### Table of effective hole mass and band gap for crystals of three elements

We calculated the effective hole mass and band gap of 6 crystals of three elements with BLYP, using Quantum ESPRESSO, and collected the results in the table below. The crystal structures used here had been relaxed beforehand with PBEsol.

| crystal | structure | hole mass (mₑ) | band gap (eV) |
|---|---|---|---|
| ZnCdTe2 | P-4m2 | 0.164 | 0.9 |
| ScInN2 | R-3m | 0.432 | 2.0 |
| LaScO3 | R-3c | 0.862 | 4.2 |
| In2CdS4 | spinel | 0.973 | 1.2 |
| Al4SbAs3 | Cm | 0.235 | 1.1 |
| MgCdTe2 | P-4m2 | 0.295 | 1.5 |

Broadly speaking, the crystals whose effective hole mass is larger are also the ones whose band gap is larger. One exception is In2CdS4 compared with ScInN2: In2CdS4 has the larger effective hole mass of the two (0.973 mₑ against 0.432 mₑ), yet its band gap is smaller (1.2 eV against 2.0 eV). Looking at the effective hole mass, In2CdS4 comes out on top with 0.973 mₑ, and ZnCdTe2 comes last with 0.164 mₑ.